# Point defects in crystals that contain copper and their maximum gap near the Fermi level, outward shift of the neighbours and defect formation energy

The table lists 6 point defects in crystals that contain copper. For each, it gives the maximum gap near the Fermi level, outward shift of the neighbours and defect formation energy. All values were calculated with r2SCAN+D3(BJ)-ATM in the unnamed plane-wave code.

| crystal | crystal structure | defect | max. gap near the Fermi level (eV) | mean outward shift of neighbours (Å) | defect formation energy (eV) |
|---|---|---|---|---|---|
| CsCuC2 | P4_2/mmc | C vacancy, cell of 31 atoms | 1.457 | -0.599 | 3.849 |
| GaCuSiSe4 | I-4 | Si vacancy, cell of 34 atoms | 1.200 | -0.477 | 2.793 |
| CuAgBr2 | P-4m2 | Ag vacancy, cell of 31 atoms | 1.119 | -0.182 | -0.198 |
| Cu4SnP10 | R3m | Cu vacancy (3-fold site), cell of 29 atoms | 0.680 | -0.090 | 1.565 |
| CuIrGeS4 | Imma | Cu vacancy, cell of 27 atoms | 0.936 | -0.007 | 1.274 |
| GaCuO2 | R-3m | Cu vacancy, cell of 27 atoms | 1.768 | 0.026 | 1.251 |

Among these crystals, the Cu vacancy in GaCuO2 has the largest outward shift of the neighbours. The C vacancy in CsCuC2 has the smallest one. A larger outward shift of the neighbours mostly goes with a lower defect formation energy. The link is not strict. An exception is the Cu vacancy in CuIrGeS4 compared with the Ag vacancy in CuAgBr2. Its outward shift of the neighbours is larger: -0.007 Å versus -0.182 Å. Its defect formation energy is higher: 1.274 eV versus -0.198 eV.